## Calculated minimum direct gap and surface energy for films with (001) faces that contain oxygen

The table lists minimum direct gap and surface energy for 14 films with (001) faces that contain oxygen, calculated with PBEsol in VASP 6.6.1.

\begin{tabular}{lrrrr}
\hline
crystal & crystal structure & film & minimum direct gap (eV) & surface energy (J/m²) \\
\hline
SnSO(001) & P2\_13 & 5.7 Å & 0.554 & 0.4 \\
SnO2(001) & Pbcn & 10.5 Å & 0.596 & 1.6 \\
In2O3(001) & C2/c & 5.3 Å & 1.575 & 0.7 \\
AgReO4(001) & I4\_1/a & 8.5 Å & 1.822 & 0.2 \\
TiSiO4(001) & P2/c & 6.7 Å & 1.915 & 1.3 \\
Zr2N2O(001) & Pnma & 8.4 Å & 2.023 & 2.1 \\
GeO2(001) & P4\_12\_12 & 7.2 Å & 2.189 & 1.5 \\
Ta2ZnO6(001) & P4\_2/mnm & 18.3 Å & 2.358 & 2.0 \\
BaTeO3(001) & P2\_1/m & 20.3 Å & 2.482 & 0.2 \\
ZnWO4(001) & P2/c & 12.3 Å & 2.788 & 1.1 \\
ScNbO4(001) & P2/c & 10.1 Å & 3.055 & 1.3 \\
Ti2GeO6(001) & C2 & 5.9 Å & 3.431 & 1.6 \\
YAsO4(001) & I4\_1/a & 11.1 Å & 3.701 & 0.8 \\
SiGeO4(001) & P2\_1/c & 4.7 Å & 4.263 & 1.1 \\
\hline
\end{tabular}

Of the crystals listed, SiGeO4(001) has the largest minimum direct gap (4.263 eV) and SnSO(001) the smallest minimum direct gap (0.554 eV). No clear link between the minimum direct gap and the surface energy appears here. The 3 crystals that contain germanium have a mean minimum direct gap of 3.294 eV, the others one of 2.079 eV.